Calculated density and mean nearest-neighbour distance for crystals that contain indium

Below you'll find density and mean nearest-neighbour distance for 9 crystals that contain indium. These are calculated values (r2SCAN, run in VASP). The mean atomic mass is taken from the formula, not from any of the calculations.

| crystal | structure | density (g/cm³) | mean atomic mass (u) | mean nearest-neighbour distance (Å) |
|---|---|---|---|---|
| In3Te2S | P-3m1 | 6.3 | 105.3 | 2.9657 |
| Li2AlInTe4 | I-4 | 4.4 | 83.3 | 2.6858 |
| Sc2InNi2 | P4/mbm | 6.3 | 64.4 | 2.6221 |
| In4Ni3Ag | Im-3m | 9.5 | 92.9 | 2.7670 |
| In5As2P2N | R3m | 5.4 | 80.0 | 2.4605 |
| LaAl2InO6 | R32 | 6.4 | 40.4 | 1.9728 |
| Ga2In3As3P2 | R3m | 5.1 | 77.1 | 2.4845 |
| AlGaIn2AsN3 | P3m1 | 5.8 | 55.4 | 2.0448 |
| InCuPdBi | P3m1 | 10.0 | 123.4 | 2.6917 |

Broadly, the crystals with a higher mean atomic mass are the ones with a larger mean nearest-neighbour distance, though there are exceptions. A case that breaks the pattern is In5As2P2N. Its mean atomic mass is higher than that of Sc2InNi2 (80.0 u vs. 64.4 u), and still its mean nearest-neighbour distance is smaller, 2.4605 Å against 2.6221 Å for Sc2InNi2. At the top end for mean nearest-neighbour distance is In3Te2S with 2.9657 Å. At the bottom is LaAl2InO6 with 1.9728 Å.